## Table of formation energy and mean nearest-neighbour distance, crystals of space group I-4m2 that contain germanium

Calculations with SevenNet-0 in SevenNet gave formation energy and mean nearest-neighbour distance for 9 crystals of space group I-4m2 that contain germanium. The results are listed below. The mean atomic mass follows directly from the formula. It was not calculated.

```
crystal      formation energy (eV/atom)  mean atomic mass (u)  mean nearest-neighbour distance (Å)
GeSb2Te4                          -0.05                118.08                               3.0278
GeSb2Te2Se2                       -0.11                104.18                               2.8975
GaGe                               0.11                 71.18                               2.6571
Y2MoGeS8                          -0.95                 50.24                               2.3178
La3Ge2N3O4                        -1.84                 55.67                               2.1453
LaNbSiGeO8                        -2.51                 38.38                               1.8026
TaAlGe2O8                         -2.13                 40.10                               1.7948
ZrSiGeSnO8                        -2.32                 36.55                               1.7793
HfSi2GeO8                         -2.52                 36.27                               1.7074
```

Crystals with a higher mean atomic mass mostly have a higher formation energy as well. GeSb2Te4 and GaGe break the trend. The mean atomic mass is higher for GeSb2Te4 (118.08 u) than for GaGe (71.18 u). The formation energy is lower for GeSb2Te4 (-0.05 eV/atom) than for GaGe (0.11 eV/atom). GaGe has the highest formation energy in the table, 0.11 eV/atom. The lowest formation energy belongs to HfSi2GeO8, with -2.52 eV/atom.